Transverse speeds of sound of crystals of space group Pm that contain tin

For 14 crystals of space group Pm that contain tin we have calculated the transverse speeds of sound with PET-OMat-S, and the runs were done in UPET 0.3.1. The results are tabulated below. The mean atomic mass is not a calculated result. It follows directly from the formula.

```
crystal      transverse speed of sound (km/s)  mean atomic mass (u)
Si3GeSn2N8                                3.6                    36
Si3GeSnC3                                 4.5                    39
Si3Sn3N8                                  3.4                    39
Si4GeSn2C5                                4.6                    40
Si2GeSn3N8                                3.2                    43
Ti2V2Si3Sn                                3.4                    50
Ge12SnC3                                  2.7                    64
Ni3Cu3Sn2                                 2.2                    76
NiCu5Sn2                                  2.3                    77
Sr4Ca4GeSn3                               2.2                    78
SiGeSn3                                   2.3                    91
Ni3Cu2AuSn2                               1.8                    92
NiCuAg4Sn2                                1.5                    99
InCuAg4Sn2                                1.2                   106
```

The highest transverse speed of sound in the table belongs to Si4GeSn2C5 (4.6 km/s), and the lowest to InCuAg4Sn2 (1.2 km/s). By and large, the mean atomic mass falls as the transverse speed of sound rises. Crystals whose transverse speed of sound is higher tend to have a mean atomic mass that is lower. Compare Si4GeSn2C5 and Si3GeSn2N8. Although Si4GeSn2C5 has the higher transverse speed of sound (4.6 km/s, with 3.6 km/s for Si3GeSn2N8), its mean atomic mass is higher, at 40 u against 36 u. A further case: SiGeSn3 has a higher transverse speed of sound than Ni3Cu3Sn2 (2.3 km/s as opposed to 2.2 km/s), and yet the mean atomic mass of SiGeSn3, 91 u, is higher than that of Ni3Cu3Sn2, 76 u.